### Computed c-axis phonon-limited resistivity at 300 K and elastic constant C11 of crystals that contain niobium

The values in the table were obtained from PBEsol calculations in the unnamed code and cover the c-axis phonon-limited resistivity at 300 K and elastic constant C11 of 6 crystals that contain niobium.

```
crystal   structure  c-axis phonon-limited resistivity at 300 K (μΩ cm)  C11 (GPa)
TaNbMoP3       P3m1                                                25.9        318
HfNbV2N4       P3m1                                               181.8        574
TaNbC2       P4/nmm                                                19.6        611
Nb2Si     CdI2 type                                                21.0        215
NbCo6Mo       P-6m2                                                11.5        478
TaNb2W5      I4/mmm                                                 3.8        450
```

HfNbV2N4 gave the highest c-axis phonon-limited resistivity at 300 K of all the crystals listed (181.8 μΩ cm), and TaNb2W5 gave the lowest c-axis phonon-limited resistivity at 300 K (3.8 μΩ cm). In this table, the c-axis phonon-limited resistivity at 300 K and the elastic constant C11 showed no clear relation.